Each row of the table is one of 13 crystals of two elements. The columns give the density of states near the Fermi level and Fermi velocity. These are results of WC calculations in Elk. The crystal structures were relaxed beforehand with PBEsol.

| crystal | structure | DOS within 0.2 eV of the Fermi level (states/eV per atom) | mean Fermi velocity (×10⁵ m/s) |
|---|---|---|---|
| Ni3Si | Cu3Au type | 0.55 | 1.5 |
| CdO | rock salt | 0.24 | 2.3 |
| NiSe | P4_2/mmc | 0.39 | 2.5 |
| AlNi3 | Fm-3m | 0.71 | 3.1 |
| RuSi2 | fluorite | 0.74 | 5.7 |
| ScC | rock salt | 0.69 | 5.8 |
| MoP | WC type | 0.39 | 6.3 |
| LaTe | rock salt | 0.69 | 6.4 |
| W2C | CdI2 type | 0.47 | 6.9 |
| AlSb | Pmmn | 0.44 | 8.8 |
| TaAs2 | I4/mmm | 0.44 | 9.0 |
| GaPb | NiAs type | 0.40 | 10.2 |
| SiC | WC type | 0.29 | 10.7 |

In this table the Fermi velocity and the density of states near the Fermi level show no clear relation. No crystal in the table has a Fermi velocity above that of SiC, which is 10.7 ×10⁵ m/s. No crystal has one below that of Ni3Si, which is 1.5 ×10⁵ m/s. A similar Fermi velocity does not mean a similar density of states near the Fermi level. MoP and LaTe show this. Their Fermi velocities are 6.3 ×10⁵ m/s and 6.4 ×10⁵ m/s, their densities of states near the Fermi level 0.39 states/eV per atom and 0.69 states/eV per atom. Split the table into two groups. The 3 crystals that contain nickel have a mean Fermi velocity of 2.4 ×10⁵ m/s. The rest have a mean of 7.2 ×10⁵ m/s.